All values in the table come from PBEsol calculations in VASP 6.6.1, and they cover the outward shift of the neighbours, maximum shift of a host atom and gap between filled and empty levels of 12 selenium vacancies.

```
crystal,crystal structure,defect,mean outward shift of neighbours (Å),max. shift of a host atom (Å),gap between filled and empty levels (eV)
Al2GaInSe6,Pm,"Se vacancy (site 2 of 6), cell of 29 atoms",-0.497,0.61,0.96
Cd4Hg2Se3S3,Cm,"Se vacancy (next to 3 Cd and 1 Hg), cell of 23 atoms",-0.220,1.83,0.87
Cd3Se2S,P3m1,"Se vacancy (site 4 of 4), cell of 35 atoms",-0.511,0.62,0.85
Cd6TeSe5,Cm,"Se vacancy (site 3 of 5), cell of 23 atoms",-0.212,1.05,0.77
TlBiSe2,R-3m,"Se vacancy, cell of 27 atoms",-0.083,0.14,0.52
Ga4SnSe7,Pc,"Se vacancy (site 6 of 7), cell of 23 atoms",-0.398,0.50,0.38
Cu3PSe4,Pmn2_1,"Se vacancy (site 3 of 3), cell of 31 atoms",0.428,0.76,0.13
AlTlSeS,R3m,"Se vacancy, cell of 27 atoms",0.262,0.26,0.00
ZnHg4Se5,R3m,"Se vacancy (site 3 of 5), cell of 29 atoms",-0.198,1.93,0.00
Te5Se7,P1,"Se vacancy (site 5 of 7), cell of 35 atoms",-0.192,0.45,0.00
NbSe2,–,"Se vacancy, sheet, cell of 35 atoms",0.416,0.45,0.00
Pb3SeS2,P-3m1,"Se vacancy, cell of 23 atoms",-0.076,0.12,0.00
```

Broadly speaking, a crystal with a larger gap between filled and empty levels has a smaller outward shift of the neighbours, but the pattern is not strict. The Se vacancy in Cu3PSe4 and the Se vacancy in ZnHg4Se5 go the other way. The gap between filled and empty levels is 0.13 eV for the Se vacancy in Cu3PSe4 and 0.00 eV for the Se vacancy in ZnHg4Se5, so larger for the Se vacancy in Cu3PSe4, but the outward shift of the neighbours of the Se vacancy in Cu3PSe4 is larger, 0.428 Å against -0.198 Å. Taking the 3 crystals that contain cadmium, the mean gap between filled and empty levels is 0.83 eV, against 0.22 eV for the rest.